Results for crystals of space group P4/mmm: minimum direct gaps

This table holds calculated minimum direct gaps for 8 crystals of space group P4/mmm. The calculations used HSE06@PBE and were run in GPAW 26.7.0. All structures had first been relaxed using PBE. Mean atomic mass comes from the chemical formula, not from the calculations.

```
crystal	mean atomic mass (u)	minimum direct gap (eV)
Ba2NbAlO6	49.1	2.8
Ca2NbAlO6	29.6	3.7
Sr2NbAlO6	39.1	3.1
NaLaSn2O6	49.5	3.5
Zr2SnPbO6	60.4	3.1
SrZr2SnO6	48.5	4.2
Mg3ZnO4	25.3	5.0
CsSnI2Cl	108.2	0.8
```

For Mg3ZnO4 the minimum direct gap is 5.0 eV, the largest value here. For CsSnI2Cl it is 0.8 eV, the smallest value. Crystals with a higher mean atomic mass mostly have a smaller minimum direct gap. The tendency does not hold for NaLaSn2O6 and Sr2NbAlO6. Here NaLaSn2O6 has the higher mean atomic mass, 49.5 u against 39.1 u, but a larger minimum direct gap, 3.5 eV against 3.1 eV. Down the group, with only one element changed, the minimum direct gap falls steadily: Ca2NbAlO6 3.7 eV, Sr2NbAlO6 3.1 eV, Ba2NbAlO6 2.8 eV.